Below are calculated mean nearest-neighbour distance, density and formation energy for 9 crystals of space group P4/mmm. The calculations used SevenNet-l3i5 and ran in SevenNet. One column needs no calculation. The mean atomic mass comes straight from the formula.

```
crystal    mean nearest-neighbour distance (Å)  density (g/cm³)  mean atomic mass (u)  formation energy (eV/atom)
BaSiB12                                 1.8976            3.290                    21                        0.03
Al2Cu                                   2.5122            3.997                    39                       -0.05
KLaRu2Se6                               2.6442            5.861                    85                       -0.66
Cu6AuSn                                 2.6856           10.409                    87                        0.01
Zr4CuHg                                 2.9987            8.195                   105                       -0.13
NaAu2N                                  2.1726            8.421                   108                        0.31
CsPbIBr2                                3.2936            4.516                   125                       -1.30
Sr5AlHg4                                3.4663            6.548                   127                       -0.45
AgAu2N                                  2.1414           10.745                   129                        0.74
```

The formation energy ranges from -1.30 eV/atom for CsPbIBr2 up to 0.74 eV/atom for AgAu2N. As a rule, the formation energy goes down as the mean nearest-neighbour distance goes up. It is a tendency, not a law. Zr4CuHg and KLaRu2Se6 go against the trend. The mean nearest-neighbour distance is 2.9987 Å for Zr4CuHg and 2.6442 Å for KLaRu2Se6. But the formation energy is -0.13 eV/atom for Zr4CuHg and -0.66 eV/atom for KLaRu2Se6, so it is higher for Zr4CuHg.